Calculated density and volume per atom of crystals of four elements

This table collects our PBEsol results for the density and volume per atom of 17 crystals of four elements. We run all calculations in Quantum ESPRESSO 7.5.

| crystal | structure | density (g/cm³) | volume per atom (Å³) |
|---|---|---|---|
| Zn5HgTe4Se2 | P3m1 | 6.1 | 27.053 |
| VTl3Se2S2 | Fmm2 | 6.9 | 26.830 |
| KNa3Br2O | Immm | 2.8 | 24.384 |
| Zn2Cd3Se2S3 | R3m | 5.0 | 23.794 |
| Al4SbAs2P | R3m | 3.6 | 23.707 |
| La3Sc3In2C2 | P-4m2 | 5.9 | 22.664 |
| HfZnAu2S4 | I-42m | 7.3 | 21.736 |
| BaCaZr2O6 | Pmm2 | 5.3 | 14.332 |
| Zn3CdHg2O6 | Cm | 7.9 | 14.062 |
| Ti4FeCoIr2 | R-3m | 10.4 | 13.756 |
| BPSO3 | P1 | 2.6 | 12.838 |
| Al6Ni4CuPt | Pm | 7.4 | 12.331 |
| TaNbAl2O8 | Cm | 5.4 | 11.782 |
| Li4VInO6 | Cm | 3.5 | 11.501 |
| HfTa2NbC4 | C2/m | 12.6 | 11.239 |
| Li6PBrO5 | F-43m | 2.7 | 10.882 |
| Ta2W2CN3 | Imm2 | 15.6 | 10.415 |

For these crystals, the density tells us little about the volume per atom: the two show no clear relation. The density in g/cm³ is 1.6605 times the mean atomic mass in u divided by the volume per atom in Å³. The volume per atom ranges from 10.415 Å³ for Ta2W2CN3 to 27.053 Å³ for Zn5HgTe4Se2. A close match in density (7.3 g/cm³ for HfZnAu2S4, 7.4 g/cm³ for Al6Ni4CuPt) does not carry over to the volume per atom, which is 21.736 Å³ for HfZnAu2S4 and 12.331 Å³ for Al6Ni4CuPt.